Results for crystals of three elements: electronic permittivity and birefringence

The values of electronic permittivity and birefringence shown here for 18 crystals of three elements were obtained from calculations with PBE, run in VASP 6.6.1.

| crystal | structure | electronic relative permittivity | birefringence, extraordinary less ordinary index |
|---|---|---|---|
| NaAsF6 | R-3 | 1.8 | 0.0000 |
| Rb2GeF6 | Fm-3m | 1.9 | 0.0000 |
| Ag2SiF6 | Fm-3m | 2.5 | 0.0000 |
| Rb2BrCl | P4/mmm | 2.7 | −0.0030 |
| BaClF | P4/nmm | 2.9 | −0.0117 |
| AgNO3 | R3m | 3.3 | −0.3493 |
| CdAl2O4 | spinel | 3.7 | 0.0000 |
| MgHfO3 | R-3 | 3.9 | −0.1464 |
| La2TeO6 | R-3 | 4.2 | −0.0467 |
| YAlO3 | R-3c | 4.2 | −0.0473 |
| LaLuO3 | P3m1 | 4.5 | −0.0426 |
| AlBN2 | P3m1 | 4.9 | −0.0090 |
| MgTiO3 | R3c | 5.0 | −0.1329 |
| NaYbS2 | R-3m | 5.1 | −0.2983 |
| TaBO4 | I4_1/amd | 5.2 | 0.0000 |
| Ti3GeO8 | P-4m2 | 6.0 | −0.0525 |
| HfSnO3 | cubic perovskite | 7.4 | 0.0000 |
| ZrCoSb | half-Heusler | 18.6 | 0.0000 |

Among these crystals, ZrCoSb has the highest electronic permittivity, 18.6, and NaAsF6 has the lowest, 1.8. Sorting the crystals by electronic permittivity does not bring any clear order into their birefringences.